# Maximum atomic spin moment and gap between filled and empty levels of point defects in crystals that contain nitrogen

For 12 point defects in crystals that contain nitrogen, maximum atomic spin moment and gap between filled and empty levels were calculated with PBEsol using the unnamed code and are tabulated below.

| crystal | crystal structure | defect | max. spin moment of an atom (μB) | gap between filled and empty levels (eV) |
|---|---|---|---|---|
| Ge2SiN4 | Pm | Si vacancy (site 2 of 2), cell of 41 atoms | 0.70 | 0.000 |
| SiGe4SnN8 | I-4 | Ge vacancy, cell of 27 atoms | 0.57 | 0.000 |
| Al2GaN3 | P3m1 | Al vacancy (site 4 of 4), cell of 47 atoms | 0.46 | 0.000 |
| Si2N2O | Cmc2_1 | 8.33% Sb | 0.29 | 0.782 |
| AlAsN2O | Cc | Cd-doped, cell of 30 atoms | 0.19 | 0.037 |
| Mg2PN3 | Cmc2_1 | 6.25% Sb | 0.18 | 0.354 |
| AgBC4N4 | P-43m | Zn-doped, cell of 40 atoms | 0.14 | 0.000 |
| Mg3BN3 | P4/mmm | Ge-doped, cell of 56 atoms | 0.13 | 0.000 |
| GaN | wurtzite | 25% Au | 0.05 | 0.000 |
| Si5GeN8 | I-4 | Al-doped, cell of 56 atoms | 0.05 | 0.000 |
| BN | – | S-doped, sheet, cell of 32 atoms | 0.04 | 0.406 |
| Sc2GaIn2N5 | Cm | N vacancy (site 2 of 5), cell of 29 atoms | 0.04 | 0.000 |

For the 3 crystals that contain germanium, the maximum atomic spin moment averages 0.44 μB. The remaining crystals average 0.17 μB. These entries show no clear dependence of the maximum atomic spin moment on the gap between filled and empty levels.